Table of shear modulus, density and transverse speed of sound for crystals that contain tellurium

Below you'll find 20 crystals that contain tellurium with their shear modulus, density and transverse speed of sound. These are calculated values. The method was PET-OMat-S, run in UPET 0.3.1.

| crystal | structure | shear modulus (GPa) | density (g/cm³) | transverse speed of sound (km/s) |
|---|---|---|---|---|
| Fe2TeSe3 | Pm | 80.8 | 7.422 | 3.3 |
| Al4TeSeS2 | Pm | 15.0 | 2.910 | 2.3 |
| Zn4TeSe3 | Pm-3m | 28.1 | 6.262 | 2.1 |
| MnCrTe2 | P4/mmm | 26.9 | 6.359 | 2.1 |
| Cd4Te2SeS | P4/mmm | 25.4 | 6.572 | 2.0 |
| Zn2CdTe3 | Cm | 18.1 | 5.458 | 1.8 |
| Zn5HgTe6 | Pm | 18.7 | 5.830 | 1.8 |
| Mg2ZnCdTe4 | P3m1 | 13.9 | 4.530 | 1.8 |
| Mg4Cd4Te5Se3 | Pm | 13.5 | 4.523 | 1.7 |
| Zn5Hg2Te6S | R3m | 17.0 | 5.997 | 1.7 |
| GaAgTe2 | P-4m2 | 15.9 | 5.650 | 1.7 |
| SnPbTe2 | R-3m | 19.6 | 7.048 | 1.7 |
| Cd4Te2SeS | Pm | 13.7 | 5.286 | 1.6 |
| Cd4Te3S | P-43m | 13.1 | 5.340 | 1.6 |
| CrAgTe2 | P-3m1 | 14.7 | 7.162 | 1.4 |
| MnHgTe2 | R3m | 12.5 | 6.200 | 1.4 |
| TlBiTe2 | R-3m | 13.8 | 7.578 | 1.3 |
| Au2GeTe3 | Imm2 | 12.1 | 7.497 | 1.3 |
| CsKTe3 | Cmc2_1 | 5.4 | 4.182 | 1.1 |
| FeBiTe3 | cubic perovskite | 7.7 | 8.020 | 1.0 |

There is no clear link between transverse speed of sound and density among these crystals. The density of FeBiTe3 is the highest here, 8.020 g/cm³. The density of Al4TeSeS2 is the lowest, 2.910 g/cm³.